# Crystals of space group R-3: calculated density and mean nearest-neighbour distance

Calculations with PET-OMAD-S in UPET 0.3.1 supplied the density and mean nearest-neighbour distance shown here for 8 crystals of space group R-3. Unlike the other columns, the mean atomic mass comes directly from the formula, not from calculation.

| crystal | mean atomic mass (u) | density (g/cm³) | mean nearest-neighbour distance (Å) |
|---|---|---|---|
| AgBiO3 | 73 | 8.4 | 2.1722 |
| WTeO6 | 51 | 6.8 | 1.9147 |
| AgSbO3 | 56 | 6.7 | 2.0784 |
| Li2TaVO6 | 34 | 5.8 | 1.8994 |
| AlCoO3 | 27 | 5.2 | 1.8642 |
| CaSnO3 | 41 | 5.2 | 2.1053 |
| C | 12 | 3.6 | 1.4903 |
| Si3Ge | 39 | 3.6 | 2.3682 |

Values of mean nearest-neighbour distance range from 1.4903 Å for C up to 2.3682 Å for Si3Ge. Mean atomic mass and mean nearest-neighbour distance tend to rise together here: where the mean atomic mass is higher, the mean nearest-neighbour distance is usually larger too. Consider AgSbO3 and Si3Ge. Although the mean atomic mass of AgSbO3 is higher (56 u against 39 u), its mean nearest-neighbour distance is smaller: 2.0784 Å against 2.3682 Å.